### Volume per atom and minimum direct gap across crystals of space group R3m

The table lists 13 crystals of space group R3m with their volume per atom and minimum direct gap. I calculated all values with PBE in VASP.

| crystal | volume per atom (Å³) | minimum direct gap (eV) |
|---|---|---|
| Mg2BeHg2Te5 | 33.1 | 0.3 |
| ZnCd3Te3Se | 32.9 | 0.4 |
| Mg2Zn5CdTe8 | 31.5 | 0.9 |
| AlGaSbAs | 26.7 | 0.2 |
| Al2In5As3P4 | 26.0 | 0.3 |
| Al5In2As5P2 | 24.3 | 0.8 |
| Zr2Rh2BiSb | 21.7 | 1.4 |
| Al3Ga4P7 | 20.9 | 1.7 |
| AlGa6P7 | 20.8 | 1.6 |
| Y4GaN5 | 17.1 | 1.3 |
| Sc4GaN5 | 14.1 | 2.4 |
| RbTaO3 | 13.7 | 3.2 |
| MgZn2CdO4 | 13.4 | 0.5 |

The minimum direct gap and the volume per atom tend to move in opposite directions in this table. I note an exception in Al3Ga4P7 and MgZn2CdO4. The minimum direct gap is 1.7 eV for Al3Ga4P7 and 0.5 eV for MgZn2CdO4, and the volume per atom is 20.9 Å³ and 13.4 Å³, so the volume per atom of Al3Ga4P7 is larger. I find the largest minimum direct gap for RbTaO3 (3.2 eV) and the smallest for AlGaSbAs (0.2 eV). Averaged over the 3 crystals that contain arsenic, the minimum direct gap is 0.4 eV, against 1.4 eV for the rest.

I expect slightly too large volumes from PBE, and therefore slightly too low densities. Whether each crystal here can actually be made is beyond what these calculations show. Some exist only on paper.